Maximum shift of a host atom and defect formation energy of hydrogen interstitials

This table covers 9 hydrogen interstitials. Its columns give the maximum shift of a host atom and defect formation energy. The numbers come from MACE-MPA-0 calculations run in MACE 0.3.16.

```
crystal     crystal structure                            defect  max. shift of a host atom (Å)  defect formation energy (eV)
Al4As3P                 P-43m  H interstitial, cell of 33 atoms                          0.815                           1.1
Al2Ga2Sb3P              P-4m2  H interstitial, cell of 33 atoms                          0.542                           1.1
SiGe7                   P-43m  H interstitial, cell of 65 atoms                          0.541                           1.0
Si2CO6                     C2  H interstitial, cell of 37 atoms                          0.496                           0.4
Mg4Si3SnN8                P-4  H interstitial, cell of 33 atoms                          0.226                           0.7
YTaO4                    P2/c  H interstitial, cell of 25 atoms                          0.176                           0.5
CrAl                   P4/nmm  H interstitial, cell of 33 atoms                          0.081                           0.2
IrRu                   P4/mmm  H interstitial, cell of 33 atoms                          0.051                           0.3
Ti                        hcp  H interstitial, cell of 37 atoms                          0.021                          -0.6
```

A pattern appears when we sort by defect formation energy. As the defect formation energy becomes higher, the maximum shift of a host atom mostly becomes larger. Some crystals may break the pattern. Here is one exception. The defect formation energy of the H interstitial in Mg4Si3SnN8 is 0.7 eV, and that of the H interstitial in Si2CO6 is 0.4 eV. So the H interstitial in Mg4Si3SnN8 has the higher defect formation energy. But the maximum shift of a host atom of the H interstitial in Mg4Si3SnN8 is smaller: 0.226 Å, compared with 0.496 Å for the H interstitial in Si2CO6. Let us start with the maximum shift of a host atom. The H interstitial in Al4As3P has the largest maximum shift of a host atom in the table, at 0.815 Å. The H interstitial in Ti has the smallest, at 0.021 Å. We treat only neutral defects. The defect energies are given for exchange of atoms with the pure elements.